## Results for crystals of space group I-4: minimum direct gaps

Using GPAW at the HSE06@PBE level, I obtained the minimum direct gaps of 17 crystals of space group I-4, as listed below. I took the crystal structures from earlier relaxations with PBE. The mean atomic mass is not a result of my calculations. It follows directly from the formula.

| crystal | minimum direct gap (eV) | mean atomic mass (u) |
|---|---|---|
| BaSrZrHfO6 | 5.47 | 59.07 |
| Ga2CdSe4 | 2.10 | 81.11 |
| ZrHfSn2O8 | 4.61 | 52.93 |
| Al2CdTe4 | 2.30 | 96.68 |
| Al4GaSb5 | 1.58 | 78.65 |
| Ga2CdTe4 | 1.66 | 108.89 |
| In2CdTe4 | 1.40 | 121.78 |
| Zn2WMoO8 | 4.81 | 44.88 |
| GeSnSe4 | 2.19 | 84.54 |
| GeSn5N8 | 0.81 | 55.59 |
| Mg4NbAlO8 | 5.16 | 24.65 |
| Al2GaInN4 | 3.10 | 36.82 |
| SiGe5N8 | 3.49 | 35.95 |
| InAgMo2O8 | 2.58 | 45.22 |
| GeSnO4 | 4.55 | 42.56 |
| SrCaWMoO8 | 5.53 | 44.62 |
| LiGeBO4 | 6.70 | 22.05 |

Crystals with a higher mean atomic mass mostly have a smaller minimum direct gap. The tendency does not hold for BaSrZrHfO6 and Al2GaInN4: although the mean atomic mass of BaSrZrHfO6 (59.07 u) is higher than that of Al2GaInN4 (36.82 u), the minimum direct gap of BaSrZrHfO6 (5.47 eV) is larger than that of Al2GaInN4 (3.10 eV). Likewise, Al2CdTe4 has a higher mean atomic mass than GeSn5N8 (96.68 u against 55.59 u), but I find its minimum direct gap to be larger: 2.30 eV against 0.81 eV. Although InAgMo2O8 and SrCaWMoO8 have nearly equal mean atomic masses, 45.22 u and 44.62 u, their minimum direct gaps of 2.58 eV and 5.53 eV are clearly different. Averaged over the 8 crystals that contain oxygen, the minimum direct gap is 4.93 eV. The remaining crystals average 2.07 eV. In the series Al2CdTe4 2.30 eV, Ga2CdTe4 1.66 eV, In2CdTe4 1.40 eV, one element moves down its group and the minimum direct gap decreases every time. Whether all of these crystals can be made is not something these calculations show, and some exist only on paper.